**Results for crystals that contain mercury: formation energy, Poisson's ratio, Young's modulus and volume per atom**

This table contains calculated values of formation energy, Poisson's ratio, Young's modulus and volume per atom for 12 crystals that contain mercury. The calculations used r2SCAN+D3(BJ) and were carried out in the unnamed plane-wave code.

\begin{tabular}{lrrrr}
\hline
crystal & formation energy (eV/atom) & Poisson's ratio & Young's modulus (GPa) & volume per atom (Å³) \\
\hline
Mg4Hg2Te3Se3 (P3m1) & -0.88 & 0.366 & 36 & 30.148 \\
Zn3Hg3Te2Se3S (P31m) & -0.46 & 0.344 & 52 & 26.762 \\
Hg3Bi2S2Cl8 (C2/m) & -0.94 & 0.336 & 31 & 26.665 \\
Hg3BiSbS2Cl8 (Cm) & -0.90 & 0.325 & 30 & 26.612 \\
Hg3Sb2S2Cl8 (C2/m) & -0.85 & 0.311 & 29 & 26.587 \\
Zn2Hg2TeSe2S (R3m) & -0.44 & 0.350 & 51 & 26.207 \\
Zn3Hg3TeSe3S2 (P31m) & -0.50 & 0.347 & 54 & 25.195 \\
HgH4C3I2N (P-1) & -0.23 & 0.298 & 11 & 17.727 \\
CdHg3O4 (Pm) & -0.60 & 0.392 & 42 & 15.308 \\
HgH4C3Br2N (P-1) & -0.28 & 0.310 & 13 & 15.245 \\
HgH4C3NCl2 (P-1) & -0.32 & 0.299 & 16 & 13.738 \\
HgH4C3NF2 (P-1) & -0.52 & 0.359 & 24 & 9.830 \\
\hline
\end{tabular}

On the whole, Poisson's ratio follows Young's modulus. Entries with a higher Young's modulus mostly show a higher Poisson's ratio. Zn3Hg3Te2Se3S and Mg4Hg2Te3Se3 deviate from this tendency. Zn3Hg3Te2Se3S has the higher Young's modulus of the two (52 GPa against 36 GPa), yet its Poisson's ratio is lower than that of Mg4Hg2Te3Se3 (0.344 against 0.366). The largest value of Young's modulus is found for Zn3Hg3TeSe3S2, the smallest for HgH4C3I2N. The two values are 54 GPa and 11 GPa.